Calculations with PBE+D3(BJ) in VASP 6.6.1 supply the gap between filled and empty levels and defect formation energy of the 11 point defects in crystals that contain zirconium shown below.

```
crystal	crystal structure	defect	gap between filled and empty levels (eV)	defect formation energy (eV)
ZrHfTi2S8	P3m1	Zr-on-Ti antisite (site 2 of 2), cell of 36 atoms	0.1	-0.852
ZrHfSe4	P-3m1	Cu interstitial, cell of 25 atoms	0.0	0.274
ZrHf2S6	C2/m	H interstitial, cell of 28 atoms	0.0	0.669
Zr2Hf3Se10	P-3m1	H interstitial, cell of 46 atoms	0.0	0.998
ZrTiS4	P-3m1	S interstitial, cell of 25 atoms	0.0	1.504
ZrSn3S8	C2/m	S vacancy (site 1 of 4), cell of 23 atoms	0.0	1.782
ZrNCl	R-3m	Cl interstitial, cell of 25 atoms	0.0	2.699
ZrHfSeS3	P3m1	S vacancy (site 3 of 6), cell of 35 atoms	0.0	3.619
ZrPCl	P3m1	Cl vacancy, +2.4% biaxial strain in the (0001) plane, cell of 26 atoms	0.0	3.914
CeZrS2O2	R3m	Ce vacancy, cell of 23 atoms	0.8	6.711
ZrHf3Se8	C2/m	Hf vacancy (site 2 of 2), cell of 23 atoms	0.0	7.099
```

The highest defect formation energy in the table belongs to the Hf vacancy in ZrHf3Se8 (7.099 eV). The lowest is that of the Zr-on-Ti antisite in ZrHfTi2S8 (-0.852 eV). Comparison of the gap between filled and empty levels with the defect formation energy reveals no consistent tendency in either direction.